**Calculated density, volume per atom and product of resistivity and mean free path of elemental crystals**

We calculated the density, volume per atom and product of resistivity and mean free path of 10 elemental crystals with optB86b-vdW, using VASP 6.6.1, and collect the results in the table below.

| crystal | density (g/cm³) | volume per atom (Å³) | resistivity × mean free path (×10⁻¹⁶ Ω m²) |
|---|---|---|---|
| Ba (fcc) | 3.9 | 58.554 | 20.208 |
| Ba (bcc) | 3.9 | 58.361 | 22.436 |
| Pb (fcc) | 11.1 | 30.901 | 8.218 |
| Zr (fcc) | 6.7 | 22.616 | 5.736 |
| Hf (fcc) | 13.6 | 21.872 | 5.987 |
| Hf (bcc) | 13.7 | 21.556 | 5.322 |
| Li (fcc) | 0.6 | 20.582 | 9.481 |
| Mo (bcc) | 10.2 | 15.561 | 5.907 |
| Ir (fcc) | 22.2 | 14.382 | 3.747 |
| Cu (fcc) | 9.0 | 11.662 | 6.653 |

Of all entries, the product of resistivity and mean free path is largest for Ba (bcc), at 22.436 ×10⁻¹⁶ Ω m², and smallest for Ir, at 3.747 ×10⁻¹⁶ Ω m². In general, the product of resistivity and mean free path decreases as the density increases, so that a higher density mostly goes with a smaller product of resistivity and mean free path. This trend is not without exceptions. Pb has a higher density than Zr (11.1 g/cm³ against 6.7 g/cm³), yet its product of resistivity and mean free path is larger (8.218 ×10⁻¹⁶ Ω m² against 5.736 ×10⁻¹⁶ Ω m²).